We calculated the band gaps of 13 crystals of 5 elements with r2SCAN, using VASP 6.6.1, and collected the results in the table below. All calculations start from structures relaxed with PBE. We list the mean atomic mass for reference. It is taken from the formula rather than computed.

```json
[
  {"crystal": "Mg2Sn2TeSe2S", "structure": "Pmmm", "band gap (eV)": 0.00, "mean atomic mass (u)": 75},
  {"crystal": "Zn3CdTeSeS2", "structure": "Pmm2", "band gap (eV)": 1.27, "mean atomic mass (u)": 72},
  {"crystal": "ZrHfTi2Pb4O12", "structure": "Imm2", "band gap (eV)": 2.68, "mean atomic mass (u)": 69},
  {"crystal": "Al2In2SbAsP2", "structure": "Pmm2", "band gap (eV)": 0.96, "mean atomic mass (u)": 68},
  {"crystal": "BaZrNbPbO6", "structure": "P4mm", "band gap (eV)": 0.00, "mean atomic mass (u)": 62},
  {"crystal": "BaSrHfTiO6", "structure": "Pmmm", "band gap (eV)": 2.72, "mean atomic mass (u)": 55},
  {"crystal": "Ba3ZrTiSnO9", "structure": "Amm2", "band gap (eV)": 2.95, "mean atomic mass (u)": 54},
  {"crystal": "BaSrZrRuO6", "structure": "Cm", "band gap (eV)": 0.36, "mean atomic mass (u)": 51},
  {"crystal": "Ba4Nb2AlFeO12", "structure": "Amm2", "band gap (eV)": 1.13, "mean atomic mass (u)": 50},
  {"crystal": "SrCaTiSnO6", "structure": "Pmmm", "band gap (eV)": 3.18, "mean atomic mass (u)": 39},
  {"crystal": "ZrHfSi4Sn2O16", "structure": "P-4m2", "band gap (eV)": 3.18, "mean atomic mass (u)": 36},
  {"crystal": "Mg4HfSi2SnN8", "structure": "P1", "band gap (eV)": 2.81, "mean atomic mass (u)": 35},
  {"crystal": "YAl4Ga2InO12", "structure": "R3", "band gap (eV)": 3.47, "mean atomic mass (u)": 32}
]
```

There is a tendency for a higher mean atomic mass to come with a smaller band gap, with some exceptions. For ZrHfTi2Pb4O12 against BaSrZrRuO6 it works the other way: the higher mean atomic mass belongs to ZrHfTi2Pb4O12 (69 u against 51 u), but the band gap of ZrHfTi2Pb4O12 is larger (2.68 eV against 0.36 eV).